### Results for indium-doped crystals: distance to the site's neighbours, change in volume per atom and substitution energy

Calculations with SevenNet-0 in SevenNet gave the distance to the site's neighbours, change in volume per atom and substitution energy of 11 indium-doped crystals, which are listed in the table.

| crystal | crystal structure | defect | mean distance to neighbours (Å) | change in volume (%) | substitution energy (eV) |
|---|---|---|---|---|---|
| LiTaGeO5 | C2/c | In-doped, cell of 32 atoms | 2.04 | 2.6 | 2.31 |
| Si3GeO8 | Pmmm | In-doped, cell of 48 atoms | 2.08 | 3.9 | 5.79 |
| GeO2 | P4_2/mnm | In-doped, cell of 24 atoms | 2.12 | 5.7 | 2.53 |
| Ge7C | P3m1 | In-doped, cell of 32 atoms | 2.17 | 1.2 | 0.59 |
| SiSnC2 | P3m1 | In-doped, cell of 36 atoms | 2.18 | 0.2 | 0.81 |
| Al4Co3Rh | Im-3m | In-doped, cell of 32 atoms | 2.61 | 2.1 | 1.92 |
| Al10WMo | P312 | In-doped, cell of 36 atoms | 2.87 | 1.1 | 1.07 |
| CoNiRuGe6 | P3m1 | In-doped, cell of 36 atoms | 2.88 | -0.4 | -0.08 |
| Sn3PbTe4 | Cmmm | In-doped, cell of 32 atoms | 3.17 | -0.2 | 0.03 |
| PbTe | rock salt | In-doped, cell of 32 atoms | 3.24 | -0.7 | 0.28 |
| BaCd11 | I4_1/amd | In-doped, cell of 24 atoms | 3.31 | 0.9 | -0.01 |

The highest substitution energy in the table belonged to In-doped Si3GeO8 (5.79 eV), the lowest to In-doped CoNiRuGe6 (-0.08 eV). Crystals with a larger change in volume per atom mostly had a higher substitution energy as well. Against this, In-doped BaCd11 had a larger change in volume per atom than In-doped PbTe (0.9 % and -0.7 %), while its substitution energy was lower (-0.01 eV and 0.28 eV). The mean substitution energy was 3.54 eV for the 3 crystals that contain oxygen and 0.58 eV for all other entries.